Computed mean nearest-neighbour distance, density and density of states near the Fermi level of crystals of space group P-4m2

For 10 crystals of space group P-4m2, the mean nearest-neighbour distance, density and density of states near the Fermi level were computed with PBEsol in Quantum ESPRESSO. The table shows them.

```
crystal	mean nearest-neighbour distance (Å)	density (g/cm³)	DOS within 0.2 eV of the Fermi level (states/eV per atom)
AlSbP2	2.45	3.581	0.4
InB3P4	2.05	3.942	0.1
Y2Ti2S3O3	2.20	4.189	0.6
Li2NbSe2	2.55	4.296	1.1
La3Sc3Zn2C2	2.51	5.457	0.9
In3BP2N2	2.12	5.601	0.1
Ge2SnPb	2.68	6.490	0.1
Pb3C	2.53	9.810	0.5
TiAl2W5	2.54	13.925	0.5
Mn2Au3Ir3	2.72	17.878	0.9
```

In most cases, the crystal with the larger mean nearest-neighbour distance also has the higher density. An exception is AlSbP2: its mean nearest-neighbour distance is larger than that of In3BP2N2 (2.45 Å against 2.12 Å), yet its density is lower (3.581 g/cm³ against 5.601 g/cm³). The mean nearest-neighbour distance ranges from 2.05 Å for InB3P4 to 2.72 Å for Mn2Au3Ir3.